**Calculated maximum atomic spin moment and work function for films that contain nickel**

Here are 6 films that contain nickel with their maximum atomic spin moment and work function. Every value comes from an r2SCAN calculation in VASP 6.6.1. We used structures already relaxed with PBEsol and did not relax them again.

```json
[
  {"crystal": "Co3Ni2(001)", "crystal structure": "C2/m", "film": "7.7 Å", "max. spin moment of an atom (μB)": 1.979, "work function (eV)": 4.44},
  {"crystal": "NiPd(11-20)", "crystal structure": "WC type", "film": "5.3 Å", "max. spin moment of an atom (μB)": 1.068, "work function (eV)": 4.59},
  {"crystal": "CoNi6(100)", "crystal structure": "C2/m", "film": "9.9 Å", "max. spin moment of an atom (μB)": 1.927, "work function (eV)": 4.62},
  {"crystal": "Fe2CoNi(001)", "crystal structure": "Cmcm", "film": "6.1 Å", "max. spin moment of an atom (μB)": 3.125, "work function (eV)": 4.84},
  {"crystal": "Ni3Au2(0001)", "crystal structure": "–", "film": "10 Å, Au at the surface", "max. spin moment of an atom (μB)": 0.750, "work function (eV)": 4.89},
  {"crystal": "CoNiPt(110)", "crystal structure": "I4mm", "film": "9.3 Å", "max. spin moment of an atom (μB)": 2.182, "work function (eV)": 5.03}
]
```

Fe2CoNi(001) has the largest maximum atomic spin moment in the table, 3.125 μB, while Ni3Au2(0001) has the smallest, 0.750 μB. Plot maximum atomic spin moment against work function for this set and you get a scatter without an obvious trend.